**Calculated transverse speed of sound and elastic constant C11 for crystals that contain lead**

We ran PET-OMAD-S calculations in UPET 0.3.1 on 11 crystals that contain lead, and what you see in the table are the resulting transverse speed of sound and elastic constant C11.

| crystal | structure | transverse speed of sound (km/s) | C11 (GPa) |
|---|---|---|---|
| SiPb2 | fluorite | 0.797 | 63.0 |
| LaPb3 | Cu3Au type | 0.902 | 48.0 |
| AuRhPb4 | I422 | 1.200 | 99.8 |
| ZnPb2Te3 | P-3m1 | 1.228 | 55.1 |
| PtRhPb4 | I422 | 1.334 | 120.2 |
| Hg4PbSe2S3 | I4mm | 1.521 | 84.3 |
| Ge3Pb | R3m | 1.695 | 74.5 |
| Ge7Pb3 | R3m | 1.727 | 76.3 |
| GePb4C3 | P-4m2 | 1.818 | 111.7 |
| Ni3Pb | Cu3Au type | 2.248 | 224.8 |
| Si4GePbN8 | R3m | 4.976 | 470.8 |

Among these crystals, Si4GePbN8 has the highest elastic constant C11, 470.8 GPa, while LaPb3 has the lowest, 48.0 GPa. A crystal with a higher transverse speed of sound here usually also has a higher elastic constant C11, though it isn't a strict rule. If you compare Ge3Pb with AuRhPb4, it goes against the trend. Ge3Pb has the higher transverse speed of sound (1.695 km/s against 1.200 km/s), and still its elastic constant C11 (74.5 GPa) is lower than that of AuRhPb4 (99.8 GPa). Going by the trend, Ge7Pb3 has the higher transverse speed of sound, 1.727 km/s against 1.334 km/s for PtRhPb4, so one would expect the usual ordering in elastic constant C11. It does not hold here either, since 76.3 GPa for Ge7Pb3 is lower than 120.2 GPa for PtRhPb4.